### Distance to the site's neighbours and change in volume per atom of point defects in crystals that contain nitrogen

The table below lists the distance to the site's neighbours and change in volume per atom of 9 point defects in crystals that contain nitrogen, all calculated with PET-OMat-S in UPET 0.3.1.

\begin{tabular}{lrrrr}
\hline
crystal & crystal structure & defect & mean distance to neighbours (Å) & change in volume (\%) \\
\hline
B5As2N3 & R3m & 25\% Sn & 2.72 & 4.22 \\
NaNO3 & R-3c & 16.7\% Cl & 2.66 & 28.43 \\
HfNbN2 & P-3m1 & Bi-doped, cell of 32 atoms & 2.42 & 2.89 \\
Ta2NbN3 & Amm2 & 16.7\% O & 2.27 & 0.67 \\
HfTi2N3 & I4/mmm & 25\% Zr & 2.23 & 4.21 \\
GaN & rock salt & 25\% Co & 2.11 & -3.46 \\
Ga2InN3 & P3m1 & 8.33\% Mg & 2.11 & 0.38 \\
Ni2Cu2N & P4/mmm & 12.5\% Al & 1.97 & 0.65 \\
B3PN2 & Cmc2\_1 & 5.56\% Si & 1.78 & 2.81 \\
\hline
\end{tabular}

There is a general tendency for the distance to the site's neighbours to be larger where the change in volume per atom is larger, with some exceptions. The trend breaks for B3PN2 with 5.56% Si relative to GaN with 25% Co, where a larger change in volume per atom (2.81 % rather than −3.46 %) comes with a distance to the site's neighbours that is smaller, namely 1.78 Å rather than 2.11 Å. Of all the entries, NaNO3 with 16.7% Cl shows the largest change in volume per atom (28.43 %) and GaN with 25% Co the smallest (−3.46 %).